The following table gives calculated values of electron affinity, ionisation energy, surface energy and minimum direct gap for 11 films that contain sodium. All calculations used PBE and were run in SIESTA 5.4.2.

```
crystal	crystal structure	film	electron affinity (eV)	ionisation energy (eV)	surface energy (J/m²)	minimum direct gap (eV)
CsNaCl2(11-20)	R-3m	8.9 Å	0.84	5.50	0.19	4.7
NaYO2(11-20)	R-3m	6.8 Å	1.09	3.97	1.39	2.9
Na2HgO2(100)	I4/mmm	6.9 Å	1.71	2.63	0.71	0.9
NaBr(110)	rock salt	8.5 Å	1.97	5.78	0.30	3.8
Na2PtO2(010)	Immm	9.3 Å	2.31	2.47	0.79	0.2
NaNbO3(10-11)	R-3	8.9 Å	2.38	6.11	0.66	3.9
Na3Ag2Cl5(11-20)	R-3m	6.1 Å	2.54	5.15	0.33	2.6
NaAlGe(100)	P4/nmm	4.2 Å	2.66	2.87	0.60	0.2
NaS(10-10)	P-62m	17.6 Å	3.37	3.60	0.48	0.9
Na2Au2TeSe(010)	Amm2	7.0 Å	3.38	4.95	0.21	1.6
Na4SnS4(001)	P-42_1c	7.0 Å	3.59	5.72	0.38	2.1
```

Crystals with a larger minimum direct gap tend to have a higher ionisation energy as well. An exception: CsNaCl2(11-20) has a larger minimum direct gap than NaBr(110) (4.7 eV and 3.8 eV), but the ionisation energy of CsNaCl2(11-20), 5.50 eV, is lower than that of NaBr(110), 5.78 eV.